The table below holds substitution energy, change in volume per atom and distance to the site's neighbours for 13 lithium-doped crystals. All values were calculated with r2SCAN+D3(BJ) using the unnamed code.

| crystal | crystal structure | defect | substitution energy (eV) | change in volume (%) | mean distance to neighbours (Å) |
|---|---|---|---|---|---|
| SiC | zinc blende | Li-doped, cell of 54 atoms | 5.5 | 0.858 | 2.077 |
| SnS2 | CdI2 type | Li-doped, cell of 27 atoms | 2.7 | -5.669 | 2.601 |
| GaSe | P-6m2 | Li-doped, cell of 32 atoms | 0.7 | 0.627 | 2.602 |
| BeCdSn2As4 | I-42m | Li-doped, cell of 40 atoms | 0.4 | 1.199 | 2.409 |
| Mg3BiSb | P3m1 | Li-doped, −0.8% biaxial strain in the (0001) plane, cell of 30 atoms | -0.1 | -0.247 | 3.128 |
| Zn4BeTe2Se3 | Imm2 | Li-doped, cell of 30 atoms | -0.3 | -0.372 | 2.561 |
| Na2O | antifluorite | Li-doped, cell of 48 atoms | -0.4 | -1.176 | 2.243 |
| Zn3N2 | Ia-3 | Li-doped, cell of 40 atoms | -0.5 | -0.750 | 2.118 |
| Sb2Te3 | R-3m | Li-doped, cell of 35 atoms | -1.0 | -1.961 | 3.017 |
| Mg3ZnHg2S6 | P3m1 | Li-doped, cell of 36 atoms | -1.1 | -1.781 | 2.383 |
| AgSe | zinc blende | Li-doped, cell of 32 atoms | -1.5 | -0.739 | 2.513 |
| Cu2ZnSnSe4 | I-4 | Li-doped, cell of 32 atoms | -1.9 | 0.566 | 2.464 |
| CuInS2 | I-42d | Li-doped, cell of 32 atoms | -2.0 | 0.683 | 2.374 |

Checked change in volume per atom against substitution energy: no clear connection in these data. Li-doped SiC has the highest substitution energy in the table, 5.5 eV. Li-doped CuInS2 has the lowest, -2.0 eV. All defects are neutral, and defect energies are given for exchange of atoms with the pure elements.